For 14 crystals that contain bromine, the effective electron mass and volume per atom were calculated with LAK using VASP 6.6.1, and the results are collected in the table below. Unlike the other columns, the mean atomic mass requires no calculation, as it is fixed by the formula.

```
crystal,structure,mean atomic mass (u),electron mass (mₑ),volume per atom (Å³)
CsCaBr3,cubic perovskite,82.54,0.349,37.06
CsSrBr3,Pnma,92.05,0.379,38.83
K2PtBr4,P4/mmm,84.70,0.654,33.57
CsBaBr3,Pnma,101.99,0.389,41.67
Li4I3Br,Pm-3m,61.05,0.483,26.81
Cs2MgCdBr6,P-3m1,88.20,0.506,34.22
PbBr2,P4_2/mnm,122.34,0.541,40.21
SrCa2AsBr3,P4/mmm,68.92,0.444,32.14
Li4IBr3,Pm-3m,49.30,0.372,23.08
MgBrF,P6_3/mmc,41.07,0.385,22.85
CsCdBr2Cl,P4/mmm,88.12,0.236,33.24
CsCdBr3,P6_3/mmc,97.01,0.352,35.50
Li4BrN,R-3m,20.28,0.428,13.82
CsCdBr3,cubic perovskite,97.01,0.209,35.06
```

The largest volume per atom in the table belongs to CsBaBr3, at 41.67 Å³, and the smallest to Li4BrN, at 13.82 Å³. Sorting the table by volume per atom shows the mean atomic mass generally increasing as well, with some exceptions. CsCaBr3 and Cs2MgCdBr6 go against this tendency. CsCaBr3 has the larger volume per atom (37.06 Å³ against 34.22 Å³), yet its mean atomic mass is lower (82.54 u against 88.20 u).